## Longitudinal speed of sound, Debye temperature, volume per atom and formation energy of crystals of space group F-43m

Consider the 10 crystals of space group F-43m in the table below, whose longitudinal speed of sound, Debye temperature, volume per atom and formation energy have been obtained from PET-OMAD-S calculations run in UPET 0.3.1.

```
crystal    longitudinal speed of sound (km/s)  elastic Debye temperature (K)  volume per atom (Å³)  formation energy (eV/atom)
Si7GeC8                                  11.0                        1026.46                10.532                     −0.1862
NbRuMo2                                   5.9                         387.84                15.349                     −0.0436
HfInIrRu                                  4.8                         343.29                16.369                     −0.5777
MgIn4CdS8                                 4.7                         263.51                22.540                     −0.7451
ZnIn4HgS8                                 4.4                         245.63                22.077                     −0.5799
HfTlIrRu                                  4.4                         295.15                16.763                     −0.2617
GaAlSb2                                   4.2                         256.51                28.831                     −0.1191
GaInSb2                                   3.6                         209.30                31.581                     −0.0805
LiGaInPt                                  3.5                         181.49                15.763                     −0.5393
Na2AgSn                                   3.3                         208.77                21.543                     −0.1417
```

- There is a general tendency for the Debye temperature to be higher in crystals whose longitudinal speed of sound is higher, even if not every pair follows it.
- One exception is MgIn4CdS8 compared with HfTlIrRu. Its longitudinal speed of sound of 4.7 km/s exceeds the 4.4 km/s of HfTlIrRu, while its Debye temperature of 263.51 K is lower than the 295.15 K of HfTlIrRu.
- The Debye temperature is highest for Si7GeC8, at 1026.46 K, and lowest for LiGaInPt, at 181.49 K.